**Calculated band gap and effective hole mass of crystals of four elements**

The table lists the band gap and effective hole mass of 7 crystals of four elements, calculated with GLLB-SC in GPAW 26.7.0. Structural relaxation preceded these calculations and was carried out with PBE.

```json
[
  {"crystal": "Cs2YAgCl6", "structure": "Fm-3m", "band gap (eV)": 6.444, "hole mass (mₑ)": 0.95},
  {"crystal": "Zn2Cd2SeS3", "structure": "P3m1", "band gap (eV)": 2.147, "hole mass (mₑ)": 0.41},
  {"crystal": "Zn4TeSe2S", "structure": "Aem2", "band gap (eV)": 2.024, "hole mass (mₑ)": 0.28},
  {"crystal": "K2CuBiBr6", "structure": "Fm-3m", "band gap (eV)": 1.879, "hole mass (mₑ)": 0.47},
  {"crystal": "ZnCd2TeSe2", "structure": "P3m1", "band gap (eV)": 1.139, "hole mass (mₑ)": 0.22},
  {"crystal": "Zn6Te2Se3S", "structure": "P3m1", "band gap (eV)": 0.846, "hole mass (mₑ)": 0.27},
  {"crystal": "Zn3TeSeS", "structure": "P3m1", "band gap (eV)": 0.841, "hole mass (mₑ)": 0.26}
]
```

The largest effective hole mass in the table belongs to Cs2YAgCl6, at 0.95 mₑ. The smallest effective hole mass belongs to ZnCd2TeSe2, at 0.22 mₑ. The band gap and the effective hole mass generally rise together across the table. Zn2Cd2SeS3 and K2CuBiBr6 run against this tendency: Zn2Cd2SeS3 has the larger band gap (2.147 eV against 1.879 eV), yet its effective hole mass is smaller (0.41 mₑ against 0.47 mₑ). The 4 crystals that contain tellurium have a mean effective hole mass of 0.26 mₑ, the others one of 0.61 mₑ.